### Crystals of space group F-43m that contain platinum: formation energy, elastic constant C44, elastic constant C11 and shear modulus

The table lists 8 crystals of space group F-43m that contain platinum with their formation energy, elastic constant C44, elastic constant C11 and shear modulus. All values were calculated with r2SCAN in the unnamed plane-wave code.

| crystal | formation energy (eV/atom) | C44 (GPa) | C11 (GPa) | shear modulus (GPa) |
|---|---|---|---|---|
| TaAgPtRu | −0.184 | 122.32 | 249.41 | 47 |
| TiAgPtRu | −0.243 | 88.21 | 216.96 | 38 |
| AlAgPtRu | −0.166 | 88.19 | 241.74 | 58 |
| GaAgPtRu | 0.007 | 69.00 | 234.86 | 48 |
| Li2GaPt | −0.694 | 66.12 | 111.50 | 37 |
| Li2PtSb | −0.734 | 62.37 | 105.18 | 33 |
| Li2InPt | −0.632 | 47.31 | 92.01 | 25 |
| Li2CdPt | −0.485 | 36.10 | 76.25 | 14 |

The largest value of the formation energy is 0.007 eV/atom, for GaAgPtRu. The smallest is −0.734 eV/atom, for Li2PtSb. In most cases, the crystal with the higher shear modulus also has the higher formation energy. Some pairs break this pattern. Li2GaPt and Li2CdPt go against this tendency. Li2GaPt has the higher shear modulus of the two (37 GPa against 14 GPa). Yet its formation energy is lower (−0.694 eV/atom against −0.485 eV/atom).